The elastic constant C12 and elastic constant C33 of 10 crystals that contain barium were calculated with SevenNet-0, using SevenNet, and are collected in the table. Unlike the other quantities, the mean atomic mass is obtained from the formula rather than from the calculations.

```
crystal,C12 (GPa),mean atomic mass (u),C33 (GPa)
Ba3N (P6_3/mcm),0,106,47.43
Ba3P (P6_3/mcm),0,111,61.73
BaCaZrTiO6 (P4mm),93,41,67.06
BaPbH6 (R-3m),27,44,68.92
Ba2NbBiO6 (P4/mmm),66,67,191.27
BaLa2Cu2O6 (I4/mmm),73,58,202.09
BaCaRu2O6 (P4/mmm),140,48,214.79
Ba2HfNbO6 (P4/mmm),93,64,278.44
Ba3Zr2TaO9 (P4/mmm),89,61,285.98
BaFeCO2 (P4/mmm),116,47,319.80
```

Among the entries, the highest elastic constant C33 belongs to BaFeCO2, at 319.80 GPa, and the lowest to Ba3N, at 47.43 GPa. A higher elastic constant C12 generally goes with a higher elastic constant C33 in this set. BaCaZrTiO6 and BaLa2Cu2O6 depart from this tendency. BaCaZrTiO6 has the higher elastic constant C12 (93 GPa against 73 GPa), yet its elastic constant C33 (67.06 GPa) is lower than that of BaLa2Cu2O6 (202.09 GPa). The mean elastic constant C33 is 222.78 GPa among the 7 crystals that contain oxygen and 59.36 GPa among the remainder.